The band gap, effective electron mass and maximum atomic spin moment of the 6 crystals that contain manganese in the following table are calculated values, obtained with LDA as implemented in SIESTA 5.4.2. Each structure entered these calculations after a prior relaxation with r2SCAN. The mean atomic mass listed in the table is not a result of the calculations but follows directly from the chemical formula.

```
crystal	structure	band gap (eV)	electron mass (mₑ)	mean atomic mass (u)	max. spin moment of an atom (μB)
Cs2MnSe2	Ibam	1.0	7.62	96	4.49
Cs2MnS2	Ibam	0.9	5.66	77	4.42
MnCO3	R-3c	2.0	1.60	23	4.50
MnCu2SiS4	Pmn2_1	0.6	1.48	42	4.27
Mn2Cu4SiGeS8	Pm	0.4	1.36	45	4.27
MnCd3Te4	Pmm2	0.8	0.11	113	4.33
```

There is a general tendency for the band gap to be larger in crystals whose maximum atomic spin moment is larger. The 3 crystals that contain sulfur have a mean band gap of 0.6 eV, while the remaining ones average 1.3 eV. Among the entries, MnCO3 has the largest band gap at 2.0 eV, while Mn2Cu4SiGeS8 has the smallest, at 0.4 eV.